Below are the volume per atom and formation energy of 10 crystals that contain sulfur. None of these values is measured: each was calculated with PET-OMAD-S, using UPET 0.3.1.

| crystal | structure | volume per atom (Å³) | formation energy (eV/atom) |
|---|---|---|---|
| ZnHgSnSeS3 | P1 | 24.502 | -0.42 |
| Sr3PbS4 | Pm-3m | 26.407 | -1.80 |
| GaInSeS | Pm | 22.607 | -0.50 |
| Zn7Se6S | Imm2 | 21.890 | -0.69 |
| Mg4Te2SeS | Cm | 28.477 | -1.04 |
| Na2S | Pnma | 21.094 | -1.04 |
| Zn3CdTe2SeS | Cm | 25.636 | -0.51 |
| ZnBeS2 | P-4m2 | 16.571 | -0.95 |
| Cd2SnPbS4 | Cmmm | 22.131 | -0.49 |
| Al4As2S3 | P-6m2 | 19.531 | -0.50 |

- Mg4Te2SeS has the largest volume per atom in the table, at 28.477 Å³, whereas the smallest volume per atom belongs to ZnBeS2, at 16.571 Å³.
- The volume per atom and the formation energy do not appear to be related in any clear way for these crystals.
- The mean volume per atom is 24.622 Å³ among the 5 crystals that contain selenium and 21.147 Å³ among the remainder.